Minimum direct gap and electronic permittivity of crystals of three elements

Calculated data: minimum direct gap and electronic permittivity of 7 crystals of three elements. Method: RPBE. Program: VASP. Structures were relaxed with PBEsol before these calculations. Mean atomic mass comes from the formula alone, not from the calculations.

| crystal | structure | mean atomic mass (u) | minimum direct gap (eV) | electronic relative permittivity |
|---|---|---|---|---|
| Al3As2P | Cmc2_1 | 43.63 | 2.071 | 8.8 |
| Al2AsP | R3m | 39.96 | 2.318 | 8.5 |
| LiAgCl2 | P4/mmm | 46.43 | 3.901 | 4.0 |
| Cs2PtH6 | Fm-3m | 51.88 | 4.054 | 2.8 |
| Rb2PtH6 | Fm-3m | 41.34 | 4.238 | 2.7 |
| K2PtH6 | Fm-3m | 31.04 | 4.284 | 2.8 |
| Na2PtH6 | Fm-3m | 27.46 | 4.472 | 3.2 |

- Na2PtH6 has the largest minimum direct gap in the table, 4.472 eV. Al3As2P has the smallest minimum direct gap, 2.071 eV.
- The minimum direct gap mostly runs against the electronic permittivity. A higher electronic permittivity tends to mean a smaller minimum direct gap.
- An example that breaks the trend is Na2PtH6, whose electronic permittivity of 3.2 is higher than the 2.7 of Rb2PtH6, but whose minimum direct gap of 4.472 eV is larger than the 4.238 eV of Rb2PtH6.
- The mean minimum direct gap is 4.262 eV over the 4 crystals that contain platinum. Over the others it is 2.763 eV.
- Down one group: Na2PtH6 4.472 eV, K2PtH6 4.284 eV, Rb2PtH6 4.238 eV, Cs2PtH6 4.054 eV. The minimum direct gap falls at each step.